### Computed minimum direct gap and mean nearest-neighbour distance of sheets that contain tin

Each of the 9 sheets that contain tin in the table has been treated with PBEsol in SIESTA 5.4.2, and the minimum direct gap and mean nearest-neighbour distance given there are the results of these calculations.

\begin{tabular}{lrr}
\hline
crystal & minimum direct gap (eV) & mean nearest-neighbour distance (Å) \\
\hline
Hf2SnS6 & 1.504 & 2.5153 \\
CaSnI2F2 & 2.319 & 2.6942 \\
ZrSn2S6 & 1.298 & 2.5694 \\
SnPbO2 & 2.475 & 2.2344 \\
SnPb3Se2S2 & 1.361 & 2.7410 \\
HfSn2S6 & 1.438 & 2.5618 \\
Ge3SnSe2S2 & 1.047 & 2.5206 \\
Sn2Pb2P2IBr & 0.741 & 2.7412 \\
YSnSbTe4 & 0.631 & 3.0483 \\
\hline
\end{tabular}

Where the minimum direct gap is larger, the mean nearest-neighbour distance is usually smaller. Counter to this trend, the minimum direct gap of CaSnI2F2 (2.319 eV) is larger than that of Ge3SnSe2S2 (1.047 eV), and yet the mean nearest-neighbour distance of CaSnI2F2 (2.6942 Å) is larger than that of Ge3SnSe2S2 (2.5206 Å).